With PBEsol in the unnamed plane-wave code, the elastic constant C13, density and Young's modulus were calculated for 14 crystals of four elements, and the table collects the results. Unlike the other columns, the mean atomic mass is fixed by the formula alone.

| crystal | structure | mean atomic mass (u) | C13 (GPa) | density (g/cm³) | Young's modulus (GPa) |
|---|---|---|---|---|---|
| Ta2WCN2 | P3m1 | 97.6 | 167.2 | 15.36 | 627.69 |
| NaScNCl | R3m | 29.4 | 25.3 | 3.10 | 111.16 |
| TiTa2NbC4 | I-4m2 | 68.8 | 123.0 | 10.66 | 552.36 |
| SrZnCdAs2 | P3m1 | 83.1 | 33.5 | 5.87 | 66.59 |
| ScHfTaO6 | P4_2nm | 55.6 | 144.2 | 7.70 | 258.92 |
| Zr2MoC2N | P3m1 | 52.7 | 177.0 | 7.56 | 420.01 |
| AlB2SbP2 | P3m1 | 38.7 | 47.5 | 3.88 | 180.86 |
| CuPtIrRu | P4mm | 138.0 | 202.1 | 16.97 | 378.48 |
| ZnCdHgSe3 | P3m1 | 102.5 | 38.9 | 6.45 | 46.46 |
| ZnPbSeS | P4/mmm | 95.9 | 30.8 | 7.02 | 76.35 |
| Sr2ZrHfO6 | P4/mmm | 54.1 | 74.9 | 6.43 | 246.79 |
| ZrTiCo2Bi2 | P-4m2 | 112.5 | 75.1 | 10.11 | 162.55 |
| KLaHfO4 | P4/nmm | 60.1 | 74.7 | 6.44 | 114.24 |
| Zn2Hg2TeS3 | P3m1 | 94.5 | 42.1 | 6.49 | 47.21 |

The Young's modulus ranges from 46.46 GPa for ZnCdHgSe3 to 627.69 GPa for Ta2WCN2. As a tendency, crystals whose Young's modulus is higher also have a higher elastic constant C13.

A counterexample is NaScNCl, whose Young's modulus of 111.16 GPa is higher than the 46.46 GPa of ZnCdHgSe3, while its elastic constant C13, 25.3 GPa, is lower than the 38.9 GPa found for ZnCdHgSe3. A further exception is Ta2WCN2. Its Young's modulus of 627.69 GPa is higher than that of CuPtIrRu (378.48 GPa), yet its elastic constant C13 of 167.2 GPa is lower than the 202.1 GPa of CuPtIrRu. The mean Young's modulus is 533.35 GPa for the 3 crystals that contain carbon and 153.60 GPa for all others. These calculations say nothing about whether all the crystals can be made. Some of them exist only on paper.